Volume per atom, bulk modulus and Young's modulus in crystals of space group P1

The volume per atom, bulk modulus and Young's modulus of 9 crystals of space group P1 were calculated with PET-MAD-S 1.6, using UPET, and are collected in the table.

```
crystal         volume per atom (Å³)  bulk modulus (GPa)  Young's modulus (GPa)
MgZn3Si4N8                      10.4               193.5                 296.75
ZrHf3SiCN2                      14.1               162.0                 249.59
AlBSbAs                         20.8                74.8                 123.45
Al10Sb5As4P                     25.8                58.9                  85.13
AlGaCu2SeS3                     19.2                75.4                  83.67
Ga2In4Sb3AsP2                   28.4                53.0                  71.94
AlTlCu2SeS3                     21.0                69.5                  71.28
Al2GaInSb4                      30.6                47.7                  63.04
Cd2Cu4Si2Te7Se                  27.6                49.5                  46.23
```

The smallest volume per atom in the table is that of MgZn3Si4N8 (10.4 Å³), and the largest volume per atom is that of Al2GaInSb4 (30.6 Å³). Crystals with a larger volume per atom tend to have a lower bulk modulus. Ga2In4Sb3AsP2 and Cd2Cu4Si2Te7Se depart from this tendency. Ga2In4Sb3AsP2 has the larger volume per atom (28.4 Å³ against 27.6 Å³), yet its bulk modulus (53.0 GPa) is higher than that of Cd2Cu4Si2Te7Se (49.5 GPa).